Crystals that contain palladium: density and density of states near the Fermi level

Below are 17 crystals that contain palladium, each with its density and density of states near the Fermi level as calculated with PW91 in VASP.

```json
[
  {"crystal": "Li2Pd", "structure": "R3m", "density (g/cm³)": 4.216, "DOS within 0.2 eV of the Fermi level (states/eV per atom)": 0.33},
  {"crystal": "AlPd2Si2", "structure": "P-3m1", "density (g/cm³)": 6.131, "DOS within 0.2 eV of the Fermi level (states/eV per atom)": 0.42},
  {"crystal": "ZrPdSi2", "structure": "Pmc2_1", "density (g/cm³)": 6.334, "DOS within 0.2 eV of the Fermi level (states/eV per atom)": 0.53},
  {"crystal": "NiPdSi2", "structure": "P2_1/m", "density (g/cm³)": 6.674, "DOS within 0.2 eV of the Fermi level (states/eV per atom)": 0.33},
  {"crystal": "CoPdGe2", "structure": "Pmn2_1", "density (g/cm³)": 8.592, "DOS within 0.2 eV of the Fermi level (states/eV per atom)": 0.41},
  {"crystal": "LaPdBiSb", "structure": "P4/nmm", "density (g/cm³)": 8.832, "DOS within 0.2 eV of the Fermi level (states/eV per atom)": 0.64},
  {"crystal": "FePd", "structure": "CsCl type", "density (g/cm³)": 9.508, "DOS within 0.2 eV of the Fermi level (states/eV per atom)": 1.53},
  {"crystal": "Pd6Si2Ge", "structure": "P-6", "density (g/cm³)": 9.537, "DOS within 0.2 eV of the Fermi level (states/eV per atom)": 0.25},
  {"crystal": "FePd", "structure": "R-3m", "density (g/cm³)": 9.674, "DOS within 0.2 eV of the Fermi level (states/eV per atom)": 0.92},
  {"crystal": "Ni3Pd", "structure": "P4/mmm", "density (g/cm³)": 9.677, "DOS within 0.2 eV of the Fermi level (states/eV per atom)": 1.64},
  {"crystal": "FePd", "structure": "P4/mmm", "density (g/cm³)": 9.739, "DOS within 0.2 eV of the Fermi level (states/eV per atom)": 0.70},
  {"crystal": "CoPd", "structure": "CsCl type", "density (g/cm³)": 10.155, "DOS within 0.2 eV of the Fermi level (states/eV per atom)": 1.71},
  {"crystal": "CoPd", "structure": "WC type", "density (g/cm³)": 10.238, "DOS within 0.2 eV of the Fermi level (states/eV per atom)": 1.11},
  {"crystal": "NiPd", "structure": "R-3m", "density (g/cm³)": 10.243, "DOS within 0.2 eV of the Fermi level (states/eV per atom)": 1.67},
  {"crystal": "CoPd", "structure": "R-3m", "density (g/cm³)": 10.252, "DOS within 0.2 eV of the Fermi level (states/eV per atom)": 1.18},
  {"crystal": "PdIrGe", "structure": "P6_3/mmc", "density (g/cm³)": 13.686, "DOS within 0.2 eV of the Fermi level (states/eV per atom)": 0.58},
  {"crystal": "PdPt3", "structure": "P4/mmm", "density (g/cm³)": 18.379, "DOS within 0.2 eV of the Fermi level (states/eV per atom)": 1.90}
]
```

- The density ranges from 4.216 g/cm³ for Li2Pd up to 18.379 g/cm³ for PdPt3.
- Crystals with a higher density mostly have a higher density of states near the Fermi level too.
- PdIrGe and FePd (CsCl type) go against this. PdIrGe has the higher density, 13.686 g/cm³ to 9.508 g/cm³, while its density of states near the Fermi level of 0.58 states/eV per atom is lower than the 1.53 states/eV per atom of FePd (CsCl type).
- The 4 crystals that contain silicon have a mean density of 7.169 g/cm³. The others average 10.245 g/cm³.